Change in volume per atom and density of states near the Fermi level of point defects in crystals that contain selenium

I ran r2SCAN+rVV10 calculations in VASP 6.6.1 for 11 point defects in crystals that contain selenium. The table gives their change in volume per atom and density of states near the Fermi level.

| crystal | crystal structure | defect | change in volume (%) | DOS within 0.4 eV of the Fermi level (states/eV per atom) |
|---|---|---|---|---|
| TiSnSe4 | P-3m1 | 25% Bi | 3.44 | 0.42 |
| HfTaSe4 | P-3m1 | Nb-doped, cell of 24 atoms | 0.03 | 0.33 |
| ZrWTeSe3 | P-3m1 | 25% In | -0.06 | 0.26 |
| TaSnSe4 | P2/m | Bi-doped, cell of 24 atoms | 1.28 | 0.29 |
| TiMo3Te6Se2 | P3m1 | 11.1% Sb | 2.77 | 0.38 |
| HfPtSe4 | P-3m1 | 25% Sb | 3.29 | 0.41 |
| W4Te5Se3 | Pm | 20% Sb | -0.82 | 0.34 |
| Ti4Te3Se3S2 | P3m1 | 6.25% Sb | 1.32 | 0.48 |
| PtSe2 | CdI2 type | Al-doped, cell of 27 atoms | -0.94 | 0.19 |
| V2Mo2Te7Se | P3m1 | 25% Fe | -0.65 | 0.31 |
| SiPbSe3 | R3m | 25% Ga | -1.54 | 0.12 |

Crystals with a higher density of states near the Fermi level mostly have a larger change in volume per atom as well. It is a tendency, not a strict rule. Against this, W4Te5Se3 with 20% Sb has a higher density of states near the Fermi level than Bi-doped TaSnSe4 (0.34 states/eV per atom against 0.29 states/eV per atom). Its change in volume per atom, -0.82 %, is smaller than that of Bi-doped TaSnSe4, 1.28 %. Ti4Te3Se3S2 with 6.25% Sb comes out with the highest density of states near the Fermi level, 0.48 states/eV per atom. At the other end is SiPbSe3 with 25% Ga, with 0.12 states/eV per atom.